## Calculated work function and density of states near the Fermi level of films with (11-20) faces

The table below lists the work function and density of states near the Fermi level of 6 films with (11-20) faces, and every value in it was calculated with SCAN in GPAW. It is important to know that the atomic positions and cell shapes came from an earlier relaxation with PBE.

```
crystal          crystal structure                     film  work function (eV)  DOS within 0.2 eV of the Fermi level (states/eV per atom)
YAuGe(11-20)                P6_3mc                    6.7 Å               4.297                                                      0.563
TaN(11-20)                       –  10 Å, Ta at the surface               4.620                                                      0.402
Al(11-20)                      hcp                    9.9 Å               4.150                                                      0.470
Ta5Mo2N7(11-20)                  –  10 Å, Mo at the surface               4.573                                                      0.451
WN(11-20)                  WC type                    8.6 Å               4.587                                                      0.499
AuSbTe2(11-20)                 R3m                    8.3 Å               5.200                                                      0.547
```

- For these crystals, the density of states near the Fermi level varies without any clear link to the work function.
- Reading down the column, we find that the density of states near the Fermi level is highest for YAuGe(11-20), at 0.563 states/eV per atom, and lowest for TaN(11-20), at 0.402 states/eV per atom.
- A similar work function does not guarantee a similar density of states near the Fermi level, as TaN(11-20) and WN(11-20) show. With 4.620 eV and 4.587 eV, their work function hardly differs, but the density of states near the Fermi level is 0.402 states/eV per atom and 0.499 states/eV per atom respectively.